For 14 crystals of space group R-3m, the densities of states near the Fermi level below were calculated with MS2 using VASP. The structures used here are those relaxed with PBEsol. Mean atomic masses follow from the formulas, not from the calculations.

```
crystal,DOS within 0.2 eV of the Fermi level (states/eV per atom),mean atomic mass (u)
Hg2TeS,0.499,140.2
NiPt,0.450,126.9
Tl4C3,0.170,121.9
Ag4AsF,0.176,87.6
Zn2AsI,0.227,83.1
CuRu,1.063,82.3
FeRu,0.950,78.5
Fe2TeO,0.789,63.8
ZrNbC2,0.305,52.0
NbGaS4,0.360,48.5
CoRuSi4,0.341,45.4
TaCr4C5,0.760,44.9
Co2PF,0.655,42.0
Al6Ni,0.388,31.5
```

The density of states near the Fermi level ranges from 0.170 states/eV per atom for Tl4C3 to 1.063 states/eV per atom for CuRu. No clear link between density of states near the Fermi level and mean atomic mass appears here. Averaged over the 3 crystals that contain ruthenium, the density of states near the Fermi level is 0.785 states/eV per atom. Over the others it is 0.434 states/eV per atom.